# Elastic constant C12, Poisson's ratio, shear modulus and elastic constant C13 of crystals of space group R3m

Here we turn to 11 crystals of space group R3m. Their elastic constant C12, Poisson's ratio, shear modulus and elastic constant C13, as calculated with MACE-MPA-0 in MACE 0.3.16, are listed in the table that follows.

| crystal | C12 (GPa) | Poisson's ratio | shear modulus (GPa) | C13 (GPa) |
|---|---|---|---|---|
| NbSi6C7 | 126.38 | 0.2390 | 128.73 | 91 |
| TaNbSiC | 138.59 | 0.3647 | 52.50 | 137 |
| Al6InSb5P2 | 39.72 | 0.3159 | 24.36 | 38 |
| MgCuO2 | 109.42 | 0.3800 | 30.99 | 77 |
| NbVBC | 159.18 | 0.2511 | 167.21 | 199 |
| HfSnO3 | 108.58 | 0.3106 | 54.18 | 78 |
| TiTaSiC | 137.04 | 0.3372 | 60.47 | 121 |
| AlCoCu2 | 89.68 | 0.3259 | 52.16 | 85 |
| In5AsP4 | 47.70 | 0.3205 | 26.67 | 41 |
| CuSiAsS | 52.52 | 0.3059 | 29.83 | 35 |
| Hf2Ti2N3 | 133.65 | 0.2992 | 104.58 | 130 |

In most cases, a crystal with a higher shear modulus also has a higher elastic constant C13, though this should be read as a tendency rather than a strict rule. NbSi6C7 is one case that doesn't fit. Its shear modulus of 128.73 GPa is higher than the 52.50 GPa of TaNbSiC. Its elastic constant C13 of 91 GPa is lower than the 137 GPa of TaNbSiC. Splitting the table into the 3 crystals that contain niobium and those that do not, we find mean values of the shear modulus of 116.15 GPa and 47.91 GPa respectively.